### Calculated formation energy and net spin moment per atom for crystals that contain cobalt

Calculated with PBE in VASP, the formation energy and net spin moment per atom of 8 crystals that contain cobalt are collected in the table below. The mean atomic mass is not a calculated result but follows from the formula.

| crystal | structure | formation energy (eV/atom) | net moment per atom (μB) | mean atomic mass (u) |
|---|---|---|---|---|
| K4Co8Sn | C2/m | 0.58 | 1.057 | 57.4 |
| CoSb2O4 | P4_2/mbc | -1.14 | 0.429 | 52.3 |
| Zr2Co3Pd3 | P6_3/mmc | -0.41 | 0.314 | 84.8 |
| Ba2CoReO6 | Fm-3m | -2.06 | 0.200 | 61.6 |
| Ta4Co2B | Fd-3m | -0.28 | 0.177 | 121.8 |
| La2Fe9Co3P7 | P-6 | -0.65 | 0.052 | 55.9 |
| Co6Sn5B2 | P-62m | -0.15 | 0.000 | 74.5 |
| Ca3Co2Ge3 | Cmcm | -0.47 | 0.000 | 57.0 |

No clear relation between net spin moment per atom and mean atomic mass can be seen in this table.